The table below collects the transverse speed of sound, density and bulk modulus for 8 crystals of four elements. Every value comes from a PET-OMat-S calculation carried out in UPET 0.3.1.

```
crystal              transverse speed of sound (km/s)  density (g/cm³)  bulk modulus (GPa)
Ta3NbW2C6 (P-62m)                                3.57            13.23                 306
Ta2ReMoP4 (P3m1)                                 3.37            10.56                 210
V2Pd2Si3Ge (Pm)                                  3.24             6.56                 142
FeCo8Se6S2 (I4/mmm)                              2.59             6.67                 108
Al2GaIn3As6 (Pm)                                 2.51             4.79                  55
SrEuSi2Ge2 (Imm2)                                2.03             5.20                  51
Y3Au3SeS5 (R3)                                   1.42             6.03                  46
AlGaInSb3 (Cm)                                   2.16             4.97                  42
```

Among the crystals listed, the highest transverse speed of sound belongs to Ta3NbW2C6 (3.57 km/s) and the lowest transverse speed of sound to Y3Au3SeS5 (1.42 km/s). The bulk moduli and transverse speeds of sound in the table broadly rise together, so that a crystal with a higher bulk modulus usually also has a higher transverse speed of sound. Set against AlGaInSb3, SrEuSi2Ge2 breaks the pattern: with 51 GPa its bulk modulus is higher than the 42 GPa of AlGaInSb3, but with 2.03 km/s its transverse speed of sound is lower than the 2.16 km/s of AlGaInSb3.